This table lists formation energy and band gap for 11 crystals of space group Cm that contain phosphorus. All values were calculated with PBE in VASP.

| crystal | formation energy (eV/atom) | band gap (eV) |
|---|---|---|
| Ga2In4As3P3 | -0.2624 | 0.0 |
| TaNb3As6P2 | -0.5513 | 0.0 |
| Ta4Nb4P3C5 | -0.3098 | 0.0 |
| B5SbP6 | -0.1109 | 0.0 |
| AlIn4BiP4 | -0.1917 | 0.0 |
| In2B2PN3 | 0.0699 | 0.0 |
| AlGa5SbP5 | -0.3666 | 0.3 |
| AlGa2InAsP3 | -0.3776 | 0.7 |
| Ga2B2PN3 | -0.3298 | 1.0 |
| Al2B2PN3 | -0.7567 | 1.7 |
| TaBi2PO8 | -1.8506 | 2.7 |

Crystals with a higher formation energy mostly have a smaller band gap. Ga2B2PN3 and TaNb3As6P2 run against this tendency. The formation energy of Ga2B2PN3 is higher, at -0.3298 eV/atom against -0.5513 eV/atom. Yet its band gap is larger, at 1.0 eV against 0.0 eV. Band gaps calculated with PBE are usually smaller than measured ones.